What follows is a table of 14 crystals of 5 elements. The density and mean nearest-neighbour distance in it were calculated at the SevenNet-0 level with SevenNet. The mean atomic mass column needs no calculation at all, since the formula fixes it.

| crystal | mean atomic mass (u) | density (g/cm³) | mean nearest-neighbour distance (Å) |
|---|---|---|---|
| KCaCO3F (P-6m2) | 22.60 | 2.5 | 1.79 |
| Zn4SiGeSn2N8 (P1) | 44.48 | 5.9 | 1.92 |
| YTaNbAlO8 (P2) | 43.14 | 6.0 | 1.95 |
| Y4TaNb2SbO16 (C2) | 45.84 | 6.0 | 1.99 |
| SrLi2TaNbO7 (P4/mmm) | 40.61 | 5.5 | 2.06 |
| Sc2NbPb4BiO12 (Pmm2) | 70.63 | 7.9 | 2.11 |
| Ba2Ca2Zn3HgO8 (P4/mmm) | 54.97 | 5.8 | 2.17 |
| CaHfSnPbO6 (F-43m) | 64.05 | 7.7 | 2.22 |
| BaSrZrSnO6 (Pmmm) | 53.09 | 6.0 | 2.26 |
| BaSrZrHfO6 (Pmmm) | 59.07 | 6.6 | 2.26 |
| Ti4V4Mn4Fe3Co (I4mm) | 52.59 | 7.1 | 2.49 |
| Al5CoCuPt2Ir (Pm) | 83.98 | 10.2 | 2.56 |
| CsRbSnBr2Cl4 (I-4m2) | 70.97 | 3.4 | 2.81 |
| Ba2Ca2LiMg3Zn4 (Pm) | 58.02 | 3.6 | 3.06 |

On the whole, mean nearest-neighbour distance and mean atomic mass rise together here. Where the mean nearest-neighbour distance is larger, the mean atomic mass is usually higher as well. For Ti4V4Mn4Fe3Co and Sc2NbPb4BiO12, the mean nearest-neighbour distance is 2.49 Å and 2.11 Å, and the mean atomic mass is 52.59 u and 70.63 u. Here the crystal with the larger mean nearest-neighbour distance has the lower mean atomic mass, against the tendency. If you sort by mean nearest-neighbour distance, Ba2Ca2LiMg3Zn4 comes out on top with 3.06 Å and KCaCO3F at the bottom with 1.79 Å.